# Crystals that contain silver: calculated Fermi velocity, density of states near the Fermi level and formation energy

For 8 crystals that contain silver we calculated the Fermi velocity, density of states near the Fermi level and formation energy with SCAN, using VASP 6.6.1, and the results are collected in the table below.

```
crystal            mean Fermi velocity (×10⁵ m/s)  DOS within 0.2 eV of the Fermi level (states/eV per atom)  formation energy (eV/atom)
Mg2CdAg (Heusler)                          13.392                                                        0.3                       −0.23
Al2NiAg (Heusler)                          11.334                                                        0.2                       −0.38
AgPd2Sn (F-43m)                             9.911                                                        0.4                       −0.26
MgAgAuSn (F-43m)                            9.168                                                        0.3                       −0.24
Hf2CdAg (P4mm)                              5.785                                                        0.3                       −0.14
AgRu (WC type)                              5.305                                                        0.8                        0.60
Co2AgRh (P3m1)                              4.134                                                        0.7                        0.17
AgRhRu2 (P3m1)                              3.788                                                        1.0                        0.16
```

The Fermi velocity tends to run against the formation energy, being lower for most crystals whose formation energy is higher. A counterexample is Mg2CdAg, whose formation energy (−0.23 eV/atom) is higher than that of AgPd2Sn (−0.26 eV/atom) but whose Fermi velocity (13.392 ×10⁵ m/s) is higher than the value for AgPd2Sn (9.911 ×10⁵ m/s).

A further case is AgRu compared with AgRhRu2: the formation energy of AgRu is higher (0.60 eV/atom against 0.16 eV/atom), and still its Fermi velocity of 5.305 ×10⁵ m/s is higher than the 3.788 ×10⁵ m/s found for AgRhRu2. At one end of the range sits AgRu, whose formation energy is 0.60 eV/atom, and at the other end sits Al2NiAg, with −0.38 eV/atom.